Films that contain manganese, maximum atomic spin moment and surface energy

This entry lists 13 films that contain manganese together with their maximum atomic spin moment and surface energy, which I obtained from PBE calculations in Quantum ESPRESSO.

```
crystal         crystal structure    film  max. spin moment of an atom (μB)  surface energy (J/m²)
Nb2MnSi6(001)                C222   6.5 Å                              0.13                  1.950
MnB(001)                     Pnma   6.2 Å                              2.33                  3.274
MnCoB2(100)                Pmn2_1   9.1 Å                              2.65                  2.956
Mn2Al5(100)                P4/mbm   4.4 Å                              2.80                  1.597
MnAlNiSi(110)               F-43m   4.0 Å                              3.05                  1.209
MnNiP(010)                   Pnma   5.2 Å                              3.29                  1.602
MnNi(110)                  P4/mmm  10.4 Å                              3.65                  1.702
MnBi(10-10)             NiAs type  14.9 Å                              3.69                  0.645
VMnBi2(11-20)               P-3m1   4.2 Å                              3.92                  0.474
MnTe(10-10)             NiAs type  11.0 Å                              3.93                  0.408
MnPt3(111)             Cu3Au type   9.1 Å                              4.00                  1.656
MnAlAu2(110)              Heusler   6.8 Å                              4.08                  0.964
MnCrTe2(11-20)                R3m   6.6 Å                              4.09                  0.325
```

As a rule, a higher surface energy goes with a smaller maximum atomic spin moment in this table. An exception I find is MnNi(110), whose surface energy (1.702 J/m²) is higher than that of Mn2Al5(100) (1.597 J/m²) while its maximum atomic spin moment (3.65 μB) is larger than that of Mn2Al5(100) (2.80 μB). Of all entries, MnB(001) comes out with the highest surface energy (3.274 J/m²), while MnCrTe2(11-20) has the lowest (0.325 J/m²).